Below are the volume per atom and transverse speed of sound of 10 crystals that contain iridium, all computed with PET-OMat-S using UPET.

```
crystal,structure,volume per atom (Å³),transverse speed of sound (km/s)
NbPtIrMo5,Pmm2,15.881,2.447
Ir2SiGe,P2_1/m,15.318,2.394
Mn2PdIr,P4/mmm,14.662,2.315
IrRu5WMo,Amm2,14.336,3.142
CdCoIrSi,P4mm,14.045,2.514
CoNi2IrSi8,P4mm,13.718,2.758
TiAlCoIr,P4mm,13.558,2.770
Ni2Cu3PtIr3,P31m,13.178,2.498
Ni3IrSi4,Pm,12.842,3.087
IrRuW2O8,Cmm2,11.495,3.154
```

NbPtIrMo5 tops the table in volume per atom with 15.881 Å³, while IrRuW2O8 is at the bottom with 11.495 Å³. Volume per atom and transverse speed of sound mostly run opposite: a larger volume per atom usually comes with a lower transverse speed of sound. IrRu5WMo goes against this: its volume per atom is larger than that of Ni2Cu3PtIr3 (14.336 Å³ against 13.178 Å³), yet its transverse speed of sound is higher (3.142 km/s against 2.498 km/s). NbPtIrMo5 and Mn2PdIr are another exception: NbPtIrMo5 has the larger volume per atom (15.881 Å³ against 14.662 Å³), but its transverse speed of sound is higher (2.447 km/s against 2.315 km/s). Whether every one of these crystals can actually be made is not settled by such calculations. Some exist only on paper.